This entry gives the calculated mean nearest-neighbour distance, effective hole mass and band gap for 11 crystals that contain scandium, obtained with LDA in VASP 6.6.1.

| crystal | mean nearest-neighbour distance (Å) | hole mass (mₑ) | band gap (eV) |
|---|---|---|---|
| ScTaSi2O8 (I-4m2) | 1.6940 | 2.407 | 3.704 |
| LuScAl2O6 (P-3m1) | 1.9026 | 1.060 | 4.138 |
| La2ScAlO6 (C2/m) | 2.0032 | 1.389 | 3.962 |
| ScTaO4 (P-4m2) | 2.0077 | 1.148 | 2.417 |
| ScGaIn4N6 (P3m1) | 2.0701 | 0.294 | 0.460 |
| YScAlN3 (Imm2) | 2.1383 | 0.420 | 0.397 |
| YScN2 (P3m1) | 2.1635 | 0.434 | 1.124 |
| La3ScO6 (Cm) | 2.2075 | 2.141 | 3.493 |
| ScInN2 (Pmmn) | 2.2223 | 0.556 | 1.681 |
| ScAl6Ga3In2P12 (P1) | 2.3650 | 0.440 | 1.435 |
| ScPtSb (half-Heusler) | 2.7162 | 0.244 | 0.702 |

Crystals with a larger effective hole mass tend to have a larger band gap as well, though not in every case. One exception involves La3ScO6 and LuScAl2O6. The effective hole mass of La3ScO6 (2.141 mₑ) exceeds that of LuScAl2O6 (1.060 mₑ), while its band gap (3.493 eV) is smaller than that of LuScAl2O6 (4.138 eV). A mean band gap of 3.543 eV holds for the 5 crystals that contain oxygen, against 0.967 eV for the rest. LuScAl2O6 shows the largest band gap in the table, at 4.138 eV, while YScAlN3 shows the smallest band gap, at 0.397 eV.